The volume per atom and density of crystals that contain nitrogen

Here we summarize r2SCAN+rVV10 calculations in the unnamed code of the volume per atom and density for 16 crystals that contain nitrogen. The mean atomic mass is not a result of the calculations. It follows directly from the formula.

| crystal | volume per atom (Å³) | density (g/cm³) | mean atomic mass (u) |
|---|---|---|---|
| Hf2PbN4 (Pmm2) | 16.1 | 9.1 | 88.6 |
| PdSb2N4 (I4/mmm) | 15.6 | 6.2 | 58.0 |
| GaAs3N4 (Pm) | 15.3 | 4.8 | 43.8 |
| Ta2N (P-3m1) | 13.3 | 15.7 | 125.3 |
| ZrN (rock salt) | 12.0 | 7.3 | 52.6 |
| HfN (rock salt) | 11.5 | 13.9 | 96.2 |
| GaN (wurtzite) | 11.3 | 6.2 | 41.9 |
| TaN (P-62m) | 11.3 | 14.3 | 97.5 |
| TaN (rock salt) | 10.6 | 15.3 | 97.5 |
| AlN (wurtzite) | 10.4 | 3.3 | 20.5 |
| Ti2SiN4 (C2/m) | 10.0 | 4.3 | 25.7 |
| Si3N4 (P-43m) | 9.8 | 3.4 | 20.0 |
| AlN (P6_3/mmc) | 9.7 | 3.5 | 20.5 |
| BN (P6_3/mmc) | 8.8 | 2.3 | 12.4 |
| AlN (rock salt) | 8.2 | 4.2 | 20.5 |
| BN (rock salt) | 5.3 | 3.9 | 12.4 |

In this table, Hf2PbN4 has the largest volume per atom, at 16.1 Å³, and BN (rock salt) the smallest, at 5.3 Å³. On the whole, a larger volume per atom goes with a higher mean atomic mass, but not in every case. The trend does not hold for GaAs3N4 and TaN (rock salt). With 15.3 Å³ against 10.6 Å³, GaAs3N4 has the larger volume per atom, and still its mean atomic mass, at 43.8 u, is lower than that of TaN (rock salt), at 97.5 u. A similar volume per atom does not mean a similar mean atomic mass. For HfN and GaN the volume per atom is 11.5 Å³ and 11.3 Å³, but the mean atomic mass is 96.2 u and 41.9 u.